# Data brief: maximum zone-centre phonon frequency without LO shift and linear thermal expansion coefficient at 300 K of crystals that contain titanium

Below are maximum zone-centre phonon frequency without LO shift and linear thermal expansion coefficient at 300 K of 11 crystals that contain titanium. None of the values is measured. They were computed in VASP with PBEsol.

| crystal | max. phonon at Γ, no LO shift (cm⁻¹) | linear thermal expansion at 300 K (×10⁻⁶/K) |
|---|---|---|
| TiGaNi2 (Heusler) | 255.72 | 12 |
| TiNiSi (Pnma) | 436.10 | 8 |
| TiAu (P4/nmm) | 289.95 | 10 |
| TiAlRu2 (P4/mmm) | 366.93 | 7 |
| Ti4C3N (Pm-3m) | 602.90 | 6 |
| TiRu6Mo (P4/mmm) | 229.76 | 8 |
| Hf2TiN3 (P-3m1) | 551.75 | 6 |
| TiGa3 (I4/mmm) | 276.70 | 13 |
| Ti2CuRu (P4/mmm) | 317.85 | 10 |
| TiSi2C3 (I-4m2) | 820.02 | 2 |
| TiCu (P4/nmm) | 310.29 | 10 |

At the top of the maximum zone-centre phonon frequency without LO shift range is TiSi2C3, with 820.02 cm⁻¹. At the bottom is TiRu6Mo, with 229.76 cm⁻¹. The linear thermal expansion coefficient at 300 K and the maximum zone-centre phonon frequency without LO shift tend to move in opposite directions. Crystals with a larger linear thermal expansion coefficient at 300 K mostly have a lower maximum zone-centre phonon frequency without LO shift. TiAu goes against this trend. Its linear thermal expansion coefficient at 300 K is larger than that of TiRu6Mo, 10 ×10⁻⁶/K against 8 ×10⁻⁶/K. Yet its maximum zone-centre phonon frequency without LO shift is higher, 289.95 cm⁻¹ against 229.76 cm⁻¹.